MACE-MPA-0 calculations in MACE give the minimum optical phonon frequency and maximum zone-centre phonon frequency without LO shift of the 9 crystals of space group Amm2 listed here.

```
crystal     min. optical phonon at Γ (cm⁻¹)  max. phonon at Γ, no LO shift (cm⁻¹)
CaHf2PbO6                               −30                                 748.4
Ga2NiAg                                  39                                 268.7
WPbO5                                   −97                                 841.3
Ba8Pb2AsP                               −35                                 131.4
Ba3SrSn2O8                              −51                                 672.6
Ba3Ti2SnO9                             −250                                 706.7
TiTaAl4                                 148                                 342.9
Zn2TeSe                                 −65                                 184.3
NaLaTi2Se6                              −55                                 229.3
```

The highest maximum zone-centre phonon frequency without LO shift in the table belongs to WPbO5, 841.3 cm⁻¹, the lowest to Ba8Pb2AsP, 131.4 cm⁻¹. Here the maximum zone-centre phonon frequency without LO shift says little about the minimum optical phonon frequency.

Where the table shows a negative frequency, read it as an imaginary frequency: the structure is not stable in this form.